This table holds calculated maximum zone-centre phonon frequency without LO shift, minimum optical phonon frequency and volume per atom for 10 crystals of space group P3m1. The method is SevenNet-l3i5+D3(BJ), the program SevenNet 0.13.0.

```
crystal	max. phonon at Γ, no LO shift (cm⁻¹)	min. optical phonon at Γ (cm⁻¹)	volume per atom (Å³)
Sr2I3Br	135.2	18	41.97
Ca2I3Br	201.2	17	37.35
AlIn2Sb2As	338.7	27	30.87
CuAgI2	147.0	22	30.15
Al2Ga6TeSe7	405.5	10	25.33
HfSnSe3S	305.9	23	24.55
Sn4SeS7	334.5	16	23.37
LaYO3	482.9	113	14.96
YAlN2	738.0	163	14.21
HfSiC2	859.2	139	13.29
```

Of all entries, Sr2I3Br has the largest volume per atom (41.97 Å³) and HfSiC2 the smallest (13.29 Å³). A higher maximum zone-centre phonon frequency without LO shift tends to go with a smaller volume per atom. AlIn2Sb2As and HfSnSe3S run against this: AlIn2Sb2As has the higher maximum zone-centre phonon frequency without LO shift (338.7 cm⁻¹ against 305.9 cm⁻¹), yet its volume per atom is larger (30.87 Å³ against 24.55 Å³). Averaged over the 3 crystals that contain iodine, the volume per atom is 36.49 Å³, against 20.94 Å³ for the others.